The table lists the minimum direct gap, density and volume per atom of 6 crystals that contain palladium, calculated with r2SCAN in VASP.

| crystal | structure | minimum direct gap (eV) | density (g/cm³) | volume per atom (Å³) |
|---|---|---|---|---|
| Pd2TeSeS2 | Pc | 1.0 | 5.789 | 23.1 |
| BaPdS2 | Imma | 0.8 | 5.685 | 22.5 |
| Cs2PdCl4 | P4/mmm | 2.0 | 3.252 | 37.5 |
| Li2PdH4 | I4/mmm | 2.3 | 3.182 | 9.3 |
| Cs2PdBr6 | Fm-3m | 0.9 | 4.526 | 34.7 |
| Nb2Pd3Se8 | Pbam | 0.8 | 6.210 | 23.4 |

We saw no clear link between the volume per atom and the minimum direct gap of these crystals. Cs2PdCl4 had the largest volume per atom, 37.5 Å³, and Li2PdH4 the smallest, 9.3 Å³.